Table of defect formation energy and gap between filled and empty levels for point defects in crystals that contain gallium

We calculated the defect formation energy and gap between filled and empty levels of 11 point defects in crystals that contain gallium with PBE. The calculations were run in Quantum ESPRESSO. The results are in the table.

```
crystal	crystal structure	defect	defect formation energy (eV)	gap between filled and empty levels (eV)
ZnGaTlO4	R3m	Ga-on-Tl antisite, cell of 28 atoms	-2.53	0.40
Al3Ga3AsP5	Cm	P vacancy (site 2 of 5), cell of 23 atoms	3.15	0.00
Ga2SiO5	Pnma	O vacancy (site 2 of 4), cell of 31 atoms	4.27	3.09
GaAlN2	P3m1	Al-on-Ga antisite (site 1 of 3), cell of 48 atoms	-1.87	2.69
GaIn3O6	R3	In vacancy (site 1 of 3), cell of 39 atoms	8.12	0.00
LaYAlGaO6	R3	Ga-on-La antisite, cell of 40 atoms	6.01	3.21
Ga2PN	P3m1	P vacancy (site 2 of 3), cell of 35 atoms	1.53	0.00
Al3Ga3As2P4	Pmm2	As-on-Al antisite (site 1 of 3), cell of 24 atoms	2.52	0.00
Ga2AsP	R3m	P-on-Ga antisite (next to 1 As and 3 P), cell of 28 atoms	2.53	0.35
AlGa5As2P4	P3m1	As-on-Ga antisite (site 1 of 5), cell of 36 atoms	1.74	0.00
AlGa2N3	P3m1	N interstitial, cell of 37 atoms	4.18	0.58
```

We see no clear link between the defect formation energy and the gap between filled and empty levels here. 5 crystals in the table contain phosphorus. Their mean gap between filled and empty levels is 0.07 eV. The other crystals have a mean gap between filled and empty levels of 1.66 eV. The defect energies are for neutral defects. Atoms are exchanged with the pure elements.